## Mean nearest-neighbour distance, formation energy and elastic constant C13 across crystals that contain oxygen, calculated values

For 12 crystals that contain oxygen I calculated the mean nearest-neighbour distance, formation energy and elastic constant C13 with SevenNet-0 in SevenNet. The results are in the table that follows.

| crystal | mean nearest-neighbour distance (Å) | formation energy (eV/atom) | C13 (GPa) |
|---|---|---|---|
| LuScO3 (P3m1) | 2.16 | -3.5489 | 115.0 |
| Sm2TiAlO6 (R-3) | 2.01 | -3.2232 | 106.8 |
| LuAl3O6 (R3) | 1.91 | -3.1475 | 102.7 |
| Zr2NbSiO8 (I-4) | 1.87 | -2.9386 | 118.8 |
| ZrTiNbO6 (P3m1) | 2.12 | -2.8348 | 171.2 |
| LiTaO3 (R-3c) | 2.00 | -2.7332 | 92.1 |
| Mg2GeSnO6 (R3) | 1.98 | -2.1300 | 80.7 |
| K2NbSbO6 (P4/mmm) | 2.19 | -2.0172 | 68.8 |
| TiCdSO2 (P4/mmm) | 2.19 | -1.7171 | 53.0 |
| SrSnSO2 (P4/mmm) | 2.34 | -1.6275 | 38.9 |
| MgCu2SiO4 (P-3m1) | 1.85 | -1.3767 | 97.2 |
| Sn6O (P-31m) | 2.43 | -0.2014 | 60.7 |

Sorting the table by elastic constant C13 puts most crystals in roughly the reverse order by formation energy, so a higher elastic constant C13 usually means a lower formation energy. One exception is ZrTiNbO6: its elastic constant C13 is higher than that of Sm2TiAlO6 (171.2 GPa against 106.8 GPa), yet its formation energy is higher (-2.8348 eV/atom against -3.2232 eV/atom).